# Crystals that contain platinum: volume per atom and density

The table below lists volume per atom and density for 7 crystals that contain platinum, calculated with EAM in LAMMPS 22 Jul 2025. The mean atomic mass needs no calculation, since it follows from the formula of each crystal.

```
crystal,structure,mean atomic mass (u),volume per atom (Å³),density (g/cm³)
Al2CoPtMo12,Fm-3,91.21,16.06,9.43
Fe3Ni8Pt,C2/m,69.35,11.19,10.29
Al4CuPt3,R3,94.59,14.89,10.55
FeNiPt2,Cmmm,126.17,12.70,16.50
Au3Pt,C2/m,196.50,17.44,18.71
FePt3,Cmmm,160.27,13.86,19.20
TaPt3,Pmmn,191.55,16.07,19.79
```

Au3Pt has the largest volume per atom here, at 17.44 Å³, and Fe3Ni8Pt the smallest, at 11.19 Å³. Broadly, a higher mean atomic mass comes with a larger volume per atom in this table, although the pattern is not strict.

Compare FeNiPt2 and Al2CoPtMo12: mean atomic mass 126.17 u and 91.21 u, volume per atom 12.70 Å³ and 16.06 Å³. Here the crystal with the higher mean atomic mass has the smaller volume per atom, against the trend. The 3 crystals that contain iron have a mean volume per atom of 12.58 Å³, the others one of 16.12 Å³.